The defect formation energy and gap between filled and empty levels of 7 vanadium vacancies were computed at the PBE level with VASP. The table below gives the results.

| crystal | crystal structure | defect | defect formation energy (eV) | gap between filled and empty levels (eV) |
|---|---|---|---|---|
| Li2VAlO4 | P2/m | V vacancy, cell of 31 atoms | 2.2 | 0.00 |
| LuVO4 | I4_1/a | V vacancy, cell of 23 atoms | 15.4 | 0.00 |
| MgV2O6 | C2/m | V vacancy, cell of 26 atoms | 10.7 | 0.02 |
| V2O5 | Pnma | V vacancy (5-fold site), cell of 27 atoms | 3.9 | 0.14 |
| TaNbV2O10 | Pm | V vacancy (4-fold site), cell of 27 atoms | 12.8 | 0.38 |
| Mg2VBiO6 | Pnma | V vacancy, cell of 39 atoms | 12.1 | 0.53 |
| NbVO5 | Cc | V vacancy, cell of 27 atoms | 10.5 | 1.08 |

In this set, the defect formation energy did not follow the gap between filled and empty levels in any clear way. The V vacancy in LuVO4 had the highest defect formation energy, at 15.4 eV, and the V vacancy in Li2VAlO4 the lowest, at 2.2 eV.